**Calculated elastic constant C13, volume per atom, elastic constant C33 and band gap of crystals that contain selenium**

The elastic constant C13, volume per atom, elastic constant C33 and band gap listed here for 10 crystals that contain selenium are calculated values. We obtained them with r2SCAN in the unnamed code.

| crystal | C13 (GPa) | volume per atom (Å³) | C33 (GPa) | band gap (eV) |
|---|---|---|---|---|
| Na2Se (P6_3/mmc) | 13.6 | 22.6 | 31.52 | 1.9 |
| Ge4TeSe3 (R3m) | 25.1 | 25.1 | 26.74 | 0.3 |
| GaInCdSe4 (I-4) | 26.6 | 27.5 | 49.22 | 1.7 |
| Zn3CdTe3Se (P3m1) | 28.8 | 28.7 | 98.75 | 0.7 |
| ZnAl2Se4 (I-4) | 35.0 | 24.2 | 70.01 | 2.9 |
| InAgSe2 (R-3m) | 47.6 | 22.6 | 89.94 | 0.0 |
| ZnAg2SiSe4 (I-4) | 50.2 | 24.1 | 66.16 | 1.4 |
| GaAg2BSe4 (I-4) | 57.0 | 22.0 | 76.19 | 1.3 |
| ZnCu2SiSe4 (I-4) | 58.8 | 21.1 | 97.94 | 1.1 |
| Nb3Se4 (P6_3/m) | 62.4 | 22.0 | 170.04 | 0.0 |

As a rule, the elastic constant C33 is higher where the elastic constant C13 is higher. This is a tendency, not a strict law. ZnAg2SiSe4 and Zn3CdTe3Se are an example where the tendency fails: the elastic constant C13 of ZnAg2SiSe4 is higher (50.2 GPa against 28.8 GPa), and still its elastic constant C33, 66.16 GPa, is lower than the 98.75 GPa found for Zn3CdTe3Se.